# Computed transverse speed of sound and elastic constant C13 of crystals that contain platinum

For 11 crystals that contain platinum, the table gives the transverse speed of sound and elastic constant C13, as calculated with PET-OMat-S in UPET 0.3.1. The column of mean atomic mass is derived from the formula alone.

```
crystal     structure  mean atomic mass (u)  transverse speed of sound (km/s)  C13 (GPa)
LaCu3Pt2       P6/mmm                 120.0                               2.0      86.49
GdPt5          P6/mmm                 188.8                               2.1     120.43
Co3Ni3Pt          R3m                  78.3                               2.9     113.64
VPt8           I4/mmm                 179.1                               1.9     214.38
Sc2V2CuPt      P4/mmm                  75.1                               2.1      90.04
Mn2Ni9Pt       P4/mmm                  69.4                               3.0     147.32
Ag4Pt            R-3m                 125.3                               1.7      74.23
ZnPt           P4/mmm                 130.2                               2.1     145.25
AlCu3Pt           R3m                  82.5                               2.4      95.17
MnFe6CoPt2       P4mm                  83.9                               2.6     152.14
Mn6PtOsN2      P4/mmm                  74.3                               2.7      91.28
```

The highest transverse speed of sound belongs to Mn2Ni9Pt, at 3.0 km/s. The lowest belongs to Ag4Pt, at 1.7 km/s. Transverse speed of sound and mean atomic mass mostly run opposite: a higher transverse speed of sound usually means a lower mean atomic mass. This does not hold for GdPt5 and Ag4Pt. The transverse speed of sound of GdPt5, 2.1 km/s, exceeds the 1.7 km/s of Ag4Pt, but the mean atomic mass of GdPt5 is higher: 188.8 u against 125.3 u.